## Data for films with (11-20) faces: ionisation energy, electron affinity and minimum direct gap

The table below lists the ionisation energy, electron affinity and minimum direct gap of 7 films with (11-20) faces, as I calculated them with r2SCAN in VASP.

| crystal | crystal structure | film | ionisation energy (eV) | electron affinity (eV) | minimum direct gap (eV) |
|---|---|---|---|---|---|
| GaInF6(11-20) | R-3 | 5.2 Å | 10.22 | 5.6 | 4.62 |
| CaCd2P2(11-20) | P-3m1 | 6.5 Å | 4.62 | 3.8 | 0.79 |
| SiC(11-20) | wurtzite | 9.2 Å, H-capped | 5.26 | 2.0 | 3.25 |
| MgS(11-20) | wurtzite | 18.1 Å | 6.76 | 2.6 | 4.13 |
| Al2In3As5(11-20) | R3m | 4.2 Å | 5.57 | 3.5 | 2.20 |
| Si3Ge(11-20) | R3m | 7.8 Å, H-capped | 4.80 | 3.4 | 1.43 |
| BaCd2P2(11-20) | P-3m1 | 4.5 Å | 4.07 | 2.7 | 1.38 |

The ionisation energy and the electron affinity do not appear to be related in any clear way here. The electron affinity of GaInF6(11-20), 5.6 eV, is the largest in the table, and that of SiC(11-20), 2.0 eV, is the smallest.